Using SCAN in GPAW 26.7.0, we calculated the maximum atomic spin moment and density of states near the Fermi level of 14 crystals of three elements, and the results are listed below. Before these calculations, the crystal structures were relaxed with PBEsol.

| crystal | max. spin moment of an atom (μB) | DOS within 0.2 eV of the Fermi level (states/eV per atom) |
|---|---|---|
| TiNbO4 (I-4m2) | 0.4 | 0.45 |
| Fe2CS (Pmc2_1) | 0.5 | 0.29 |
| Al3CoCu2 (P4/mmm) | 0.9 | 0.17 |
| VNiSi (half-Heusler) | 0.9 | 1.03 |
| TiVO4 (Cmmm) | 1.0 | 0.45 |
| VPtSi (half-Heusler) | 1.0 | 0.54 |
| Fe2TeC (Pmc2_1) | 1.1 | 0.38 |
| AlCo2Ir (P4/mmm) | 1.3 | 0.77 |
| AlFe2B2 (Cmmm) | 1.5 | 0.18 |
| CoCuAu2 (C2/m) | 1.8 | 0.42 |
| CoNi6Pt (P4/mmm) | 2.0 | 0.94 |
| FeMo2B2 (P4/mbm) | 2.1 | 0.46 |
| Fe2CoPd (P4/mmm) | 3.1 | 0.41 |
| MnCoNi6 (P4/mmm) | 3.5 | 0.60 |

There is no obvious link between maximum atomic spin moment and density of states near the Fermi level among these crystals. The largest maximum atomic spin moment in the table belongs to MnCoNi6 (3.5 μB). The smallest maximum atomic spin moment belongs to TiNbO4 (0.4 μB). The 6 crystals that contain cobalt have a mean maximum atomic spin moment of 2.1 μB. The rest average 1.1 μB.